The ionisation energy, minimum direct gap and electron affinity shown for the following 7 films with (110) faces were obtained by calculation, with PBE+D3(BJ) as the method and Quantum ESPRESSO 7.5 as the code. The crystal structures had been relaxed with PBEsol before these calculations.

| crystal | crystal structure | film | ionisation energy (eV) | minimum direct gap (eV) | electron affinity (eV) |
|---|---|---|---|---|---|
| RbH(110) | rock salt | 8.4 Å | 3.15 | 2.62 | 0.93 |
| RbCl(110) | CsCl type | 11.0 Å | 5.47 | 4.31 | 1.16 |
| CsI(110) | rock salt | 5.4 Å | 5.37 | 3.82 | 1.55 |
| AlCuTe2(110) | I-42d | 4.2 Å | 5.40 | 1.78 | 3.67 |
| In2SbAs(110) | – | 9 Å, Sb at the surface | 4.42 | 0.64 | 3.79 |
| CdTe(110) | zinc blende | 11.4 Å | 5.18 | 1.36 | 3.82 |
| ZnSe2(110) | Pa-3 | 8.8 Å | 5.15 | 0.98 | 4.23 |

As a rule, the minimum direct gap is smaller where the electron affinity is larger, though the trend is not strict. For RbCl(110) and RbH(110), the relation is reversed. The electron affinity of RbCl(110) is larger (1.16 eV against 0.93 eV), but its minimum direct gap is larger (4.31 eV against 2.62 eV).